## How point defects in crystals that contain boron compare: density of states near the Fermi level and maximum atomic spin moment

Below are calculated density of states near the Fermi level and maximum atomic spin moment for 9 point defects in crystals that contain boron. The calculations used r2SCAN and ran in the unnamed plane-wave code. The atom positions and cell shapes come from an earlier relaxation with PBE.

```
crystal   crystal structure                                                    defect  DOS within 0.4 eV of the Fermi level (states/eV per atom)  max. spin moment of an atom (μB)
VMnB2O6                 R-3                                In-doped, cell of 40 atoms                                                       0.25                              3.87
TiMn2B6                R-3m                          H interstitial, cell of 37 atoms                                                       0.29                              2.88
ScNb2VB4               Amm2                                Mn-doped, cell of 32 atoms                                                       0.43                              2.72
FeCo3B2                Fmm2                                Ru-doped, cell of 36 atoms                                                       0.59                              2.67
TiFeB2               Pmn2_1                       Fe-on-Ti antisite, cell of 32 atoms                                                       0.37                              2.50
Fe2WB3                 Amm2                 B vacancy (site 2 of 4), cell of 35 atoms                                                       0.44                              2.19
FeB                    Pnma                                                  12.5% Co                                                       0.60                              2.02
Zr2CrB2              P4/mbm                                Hf-doped, cell of 30 atoms                                                       0.57                              1.96
FeNiB2               Pmn2_1  B vacancy (next to 2 B, 3 Fe and 4 Ni), cell of 31 atoms                                                       0.50                              1.91
```

In most cases, the crystal with the higher density of states near the Fermi level has the smaller maximum atomic spin moment. Ru-doped FeCo3B2 and the B vacancy in Fe2WB3 go against the trend. The density of states near the Fermi level is 0.59 states/eV per atom for Ru-doped FeCo3B2 and 0.44 states/eV per atom for the B vacancy in Fe2WB3. But the maximum atomic spin moment is 2.67 μB for Ru-doped FeCo3B2 and 2.19 μB for the B vacancy in Fe2WB3, so it is larger for Ru-doped FeCo3B2. Group the crystals by whether they contain iron. The 5 that do have a mean maximum atomic spin moment of 2.26 μB. The others have 2.86 μB. At the top for maximum atomic spin moment stands In-doped VMnB2O6, with 3.87 μB. At the bottom stands the B vacancy in FeNiB2, with 1.91 μB.